### Results for crystals of three elements, effective hole mass, volume per atom and minimum direct gap

For 8 crystals of three elements, I calculated effective hole mass, volume per atom and minimum direct gap with HSE06+D3 in VASP 6.6.1, and the table collects them. Keep in mind that the mean atomic mass is simply worked out from the formula.

```
crystal	mean atomic mass (u)	hole mass (mₑ)	volume per atom (Å³)	minimum direct gap (eV)
InSiTe3 (P-31m)	105.14	0.4	31.432	1.32
Ga2SnI6 (R3)	113.28	1.1	42.892	2.67
La2Te2S (R-3m)	113.02	1.1	35.621	1.90
MoH3F3 (R3m)	22.28	1.5	8.286	4.70
AuCN (P6mm)	74.33	1.6	18.445	2.92
H4SeC7 (Pbca)	13.92	1.7	11.876	3.43
H6SeC8 (P2_1)	12.07	3.4	11.086	3.24
H6C8O (P2_1)	7.88	4.0	9.810	3.73
```

By and large, the minimum direct gap is smaller for crystals whose volume per atom is larger. An exception shows up with Ga2SnI6, whose volume per atom of 42.892 Å³ is larger than that of InSiTe3 (31.432 Å³). Its minimum direct gap, 2.67 eV, is nonetheless larger than the 1.32 eV of InSiTe3. The 4 crystals that contain hydrogen have a mean volume per atom of 10.264 Å³, the others one of 32.098 Å³. Of all entries, Ga2SnI6 shows the largest volume per atom, 42.892 Å³, and MoH3F3 the smallest, 8.286 Å³.